**Calculated distance to the site's neighbours and change in volume per atom across point defects in crystals that contain carbon**

In what follows, 7 point defects in crystals that contain carbon are compared by their distance to the site's neighbours and change in volume per atom, all calculated with PBE in VASP.

```
crystal  crystal structure                                                            defect  mean distance to neighbours (Å)  change in volume (%)
SrHfCO                 R3m                                         P-doped, cell of 28 atoms                           2.6668                   3.8
TaSiC2                P3m1                                        As-doped, cell of 36 atoms                           2.4260                   2.8
Hf6CN5               P-3m1                                         S-doped, cell of 36 atoms                           2.4987                   2.6
SiSnC2              P6_3mc                                                          12.5% Bi                           2.2877                   1.7
Si8GeC7                 Pm                                                           7.14% B                           1.9646                   1.4
Hf3CN2               P-3m1                16.7% Zr, +0.8% biaxial strain in the (0001) plane                           2.3062                   0.3
SiC7                 P-42m  B-doped, −1% biaxial strain in the (001) plane, cell of 32 atoms                           1.6053                  -1.9
```

Crystals with a larger distance to the site's neighbours mostly have a larger change in volume per atom as well. For S-doped Hf6CN5, the distance to the site's neighbours of 2.4987 Å exceeds the 2.4260 Å of As-doped TaSiC2, yet its change in volume per atom is smaller, 2.6 % against 2.8 %, contrary to the trend.

At the top of the range in distance to the site's neighbours stands P-doped SrHfCO with 2.6668 Å, while B-doped SiC7, with 1.6053 Å, sits at the bottom. For the 4 crystals that contain silicon, the distance to the site's neighbours averages 2.0709 Å, whereas the other crystals average 2.4906 Å.